The table gives band gaps for 8 crystals that contain aluminium, calculated with LDA in Elk. Structures come from an earlier relaxation with PBEsol. The mean atomic mass column follows directly from each formula.

| crystal | structure | mean atomic mass (u) | band gap (eV) |
|---|---|---|---|
| AlN | wurtzite | 20.49 | 4.20 |
| AlGaBN3 | P3m1 | 24.92 | 2.78 |
| Al2GaP3 | P3m1 | 36.10 | 1.43 |
| Al2GaAs3 | P3m1 | 58.08 | 0.90 |
| Sc2TaVAl2As2 | Pm | 65.70 | 0.00 |
| TiAl2Ir | I-4m2 | 73.51 | 0.00 |
| Al2GaSb3 | P3m1 | 81.49 | 0.37 |
| AlGaInSb3 | P3m1 | 96.13 | 0.00 |

In the series Al2GaP3 1.43 eV, Al2GaAs3 0.90 eV, Al2GaSb3 0.37 eV, one element moves down its group and the band gap falls each time. Where the mean atomic mass is higher, the band gap is mostly smaller. Al2GaSb3 and Sc2TaVAl2As2 go against this tendency. The mean atomic mass of Al2GaSb3 is 81.49 u and that of Sc2TaVAl2As2 is 65.70 u, but the band gap of Al2GaSb3, 0.37 eV, is larger than that of Sc2TaVAl2As2, 0.00 eV.